## Calculated density, mean nearest-neighbour distance and band gap of crystals of three elements

This table gives calculated density, mean nearest-neighbour distance and band gap for 11 crystals of three elements. The method is SG4, and the calculations were done in VASP. The mean atomic mass comes from the formula alone, not from the calculations.

```
crystal       structure  mean atomic mass (u)  density (g/cm³)  mean nearest-neighbour distance (Å)  band gap (eV)
Bi5As3Te6            Pm                   145             8.01                                2.900           0.00
PtSn3Te8          P-3m1                   131             7.77                                2.836           0.00
MgCdTe2           P-6m2                    98             6.16                                2.970           0.00
In2Ni3Sb         P6/mmm                    88             8.72                                2.599           0.00
AlCuPd2            Pmma                    76             9.37                                2.565           0.00
ScCuSe2           I-42d                    67             4.70                                2.446           1.05
MgHfN2         I4_1/amd                    58             8.75                                2.183           0.68
AlInS2             C2/c                    51             3.76                                2.432           0.23
Mg2GeO4           I-42d                    26             3.65                                1.824           3.30
Mg3BeC2           Pn-3m                    18             2.50                                2.252           0.55
MgBeC      half-Heusler                    15             2.54                                2.126           0.75
```

The band gap mostly runs against the mean nearest-neighbour distance. A larger mean nearest-neighbour distance usually comes with a smaller band gap. Compare ScCuSe2 with MgHfN2. With 2.446 Å against 2.183 Å, ScCuSe2 has the larger mean nearest-neighbour distance. Its band gap, however, is larger, at 1.05 eV against 0.68 eV. The mean band gap is 1.06 eV for the 5 crystals that contain magnesium and 0.21 eV for all others.